Work function, surface energy, density of states near the Fermi level and mean nearest-neighbour distance for films with (110) faces that contain platinum

We calculated the work function, surface energy, density of states near the Fermi level and mean nearest-neighbour distance of 12 films with (110) faces that contain platinum with PBEsol, using the unnamed code. The values are collected below.

| crystal | crystal structure | film | work function (eV) | surface energy (J/m²) | DOS within 0.2 eV of the Fermi level (states/eV per atom) | mean nearest-neighbour distance (Å) |
|---|---|---|---|---|---|---|
| PtSnTe4(110) | Imma | 8.5 Å | 4.80 | 0.3 | 0.28 | 2.69 |
| LaPt2Si2(110) | P4/nmm | 8.5 Å | 4.06 | 1.4 | 0.33 | 2.55 |
| GaPt(110) | P2_13 | 10.4 Å | 4.76 | 1.4 | 0.37 | 2.52 |
| Zn2NiPt(110) | Pmmm | 6.4 Å | 5.02 | 1.6 | 0.51 | 2.50 |
| Al5Ni2PtRu2(110) | P4/mmm | 6.4 Å | 4.79 | 1.9 | 0.52 | 2.49 |
| CoCuPt2(110) | Pmmm | 6.5 Å | 5.29 | 2.0 | 1.06 | 2.58 |
| Mg2TaPt3(110) | P4/mmm | 8.1 Å | 4.49 | 2.0 | 0.59 | 2.70 |
| MgNbPt2(110) | P4/mmm | 8.1 Å | 4.53 | 2.2 | 0.77 | 2.75 |
| FeCo2Pt(110) | Pmmm | 6.3 Å | 5.21 | 2.2 | 1.13 | 2.46 |
| Pt(110) | fcc | 20.8 Å | 5.35 | 2.3 | 1.78 | 2.72 |
| VNiPt(110) | Pmmm | 8.5 Å | 5.14 | 2.4 | 1.13 | 2.48 |
| Fe4CoPt5(110) | P4/mmm | 3.8 Å | 5.16 | 2.5 | 1.01 | 2.53 |

- Crystals with a higher density of states near the Fermi level mostly have a larger work function as well.
- The tendency does not hold for Mg2TaPt3(110) and PtSnTe4(110). With a density of states near the Fermi level of 0.59 states/eV per atom against 0.28 states/eV per atom, Mg2TaPt3(110) still has a work function of 4.49 eV, which is smaller than the 4.80 eV of PtSnTe4(110).
- A further case is MgNbPt2(110) against Zn2NiPt(110): density of states near the Fermi level of 0.77 states/eV per atom for MgNbPt2(110) and 0.51 states/eV per atom for Zn2NiPt(110), so MgNbPt2(110) has the higher density of states near the Fermi level, whereas the work function of MgNbPt2(110) is smaller (4.53 eV against 5.02 eV).
- Across the table the work function ranges from 4.06 eV for LaPt2Si2(110) to 5.35 eV for Pt(110).
- The 3 crystals that contain cobalt have a mean work function of 5.22 eV, the others one of 4.77 eV.